For 11 crystals of space group R-3m that contain sulfur, the density, lattice parameter a and band gap were computed at the PBE+D3 level with CP2K. The table gives the results. No calculation was needed for the mean atomic mass, which follows from the formula.

\begin{tabular}{lrrrr}
\hline
crystal & mean atomic mass (u) & density (g/cm³) & a (Å) & band gap (eV) \\
\hline
CdPbS2 & 96 & 6.8 & 4.05 & 0.846 \\
LiSbS2 & 48 & 3.9 & 3.89 & 0.982 \\
NaLuS2 & 66 & 5.1 & 3.87 & 2.352 \\
NaBiS2 & 74 & 5.1 & 4.06 & 1.375 \\
ZnPb3S4 & 102 & 7.2 & 4.04 & 0.215 \\
Ag2SeS & 82 & 7.1 & 3.77 & 0.000 \\
Cd2SeS & 84 & 6.4 & 3.94 & 0.000 \\
CsLuS2 & 93 & 5.6 & 3.99 & 2.247 \\
Bi2Se2S & 122 & 7.2 & 4.14 & 0.155 \\
KLuS2 & 70 & 4.7 & 3.94 & 2.274 \\
CsLaS2 & 84 & 4.3 & 4.33 & 2.423 \\
\hline
\end{tabular}

Averaged over the 3 crystals that contain selenium, the density is 6.9 g/cm³. The remaining crystals average 5.3 g/cm³. The table shows a tendency for the density to rise along with the mean atomic mass.

Compare CsLuS2 and Ag2SeS: the mean atomic mass is 93 u for CsLuS2 and 82 u for Ag2SeS, while the density is 5.6 g/cm³ and 7.1 g/cm³. Against the tendency, the density of CsLuS2 is lower. CsLuS2 is less dense than Ag2SeS although its atoms are heavier. The reason is that they take up more room: 27.572 Å³ per atom against 19.028 Å³. With PBE+D3, calculated band gaps usually fall below measured values.